I ran PBEsol+U calculations in SIESTA 5.4.2 for 18 crystals that contain oxygen, and the table collects the resulting band gaps. For the structures themselves, a relaxation with r2SCAN was done first, and these calculations start from it. Unlike the other columns, the mean atomic mass does not depend on the calculations. It is given by the formula.

```
crystal	structure	band gap (eV)	mean atomic mass (u)
MgTiO3	R3c	3.8	24
MnSO4	Cmcm	3.7	25
TiO2	C2/m	3.1	27
CaTiO3	I4/mcm	2.7	27
CaMoO4	I4_1/amd	3.7	33
Ca2TiSnO6	Fm-3m	3.4	34
ZrO2	C2/m	4.3	41
CoSnO3	R-3	1.0	45
Zr2N2O	I4/mmm	1.5	45
CoRh2O4	spinel	0.7	47
Ba3ZrTi2O9	Amm2	2.4	50
LaTiAlPbO6	P4_2/mmc	2.4	52
Ba2TiSnO6	Fm-3m	2.7	54
Sr2SnPbO6	Fm-3m	0.0	60
CuAgSb2O4	Pmn2_1	0.4	60
La4PdO8	Cmmm	1.3	61
Ba3HfSn2O9	Cmmm	1.9	65
ZrTiPb2O6	P4/mmm	2.1	65
```

Of all the entries, ZrO2 comes out with the largest band gap (4.3 eV) and Sr2SnPbO6 with the smallest (0.0 eV). The mean atomic mass and the band gap broadly run in opposite directions here. A higher mean atomic mass usually means a smaller band gap, though not in every case. The trend does not hold everywhere. ZrTiPb2O6 has a higher mean atomic mass than CoRh2O4 (65 u vs. 47 u), and still its band gap (2.1 eV) is larger than that of CoRh2O4 (0.7 eV).